For 11 crystals of three elements I calculated the mean nearest-neighbour distance and elastic constant C44 with MACE-MPA-0, using MACE, and collected the results in the table below.

```json
[
  {"crystal": "In2SbP", "structure": "R-3m", "mean nearest-neighbour distance (Å)": 2.86, "C44 (GPa)": 34.89},
  {"crystal": "TaNbC2", "structure": "P4/mmm", "mean nearest-neighbour distance (Å)": 2.24, "C44 (GPa)": 165.30},
  {"crystal": "InPbSe2", "structure": "P4/mmm", "mean nearest-neighbour distance (Å)": 3.04, "C44 (GPa)": 12.02},
  {"crystal": "CoNi2Pt", "structure": "P4mm", "mean nearest-neighbour distance (Å)": 2.52, "C44 (GPa)": 128.67},
  {"crystal": "CaMg4Zr", "structure": "P-6m2", "mean nearest-neighbour distance (Å)": 3.01, "C44 (GPa)": 12.57},
  {"crystal": "Ga2In5Sb7", "structure": "R3m", "mean nearest-neighbour distance (Å)": 2.79, "C44 (GPa)": 16.28},
  {"crystal": "AlTlNi2", "structure": "P4/mmm", "mean nearest-neighbour distance (Å)": 2.66, "C44 (GPa)": 69.23},
  {"crystal": "Y2Al5In", "structure": "I4/mmm", "mean nearest-neighbour distance (Å)": 3.06, "C44 (GPa)": 58.00},
  {"crystal": "Nb3Cr3Si2", "structure": "R32", "mean nearest-neighbour distance (Å)": 2.48, "C44 (GPa)": 115.16},
  {"crystal": "Ba3PbS4", "structure": "Pm-3m", "mean nearest-neighbour distance (Å)": 3.17, "C44 (GPa)": 19.22},
  {"crystal": "Ru2Si3Ge", "structure": "Pn-3m", "mean nearest-neighbour distance (Å)": 2.49, "C44 (GPa)": 20.93}
]
```

There is a general tendency for the mean nearest-neighbour distance to be smaller when the elastic constant C44 is higher, but it is a tendency, not a strict rule. Y2Al5In and Ga2In5Sb7 go against the trend. The elastic constant C44 is higher for Y2Al5In (58.00 GPa versus 16.28 GPa), but the mean nearest-neighbour distance of Y2Al5In (3.06 Å) is larger than that of Ga2In5Sb7 (2.79 Å).

AlTlNi2 and Ru2Si3Ge are also an exception. The elastic constant C44 of AlTlNi2 (69.23 GPa) is higher than that of Ru2Si3Ge (20.93 GPa), and still the mean nearest-neighbour distance of AlTlNi2 (2.66 Å) is larger than the 2.49 Å of Ru2Si3Ge. The elastic constant C44 ranges from 12.02 GPa for InPbSe2 up to 165.30 GPa for TaNbC2.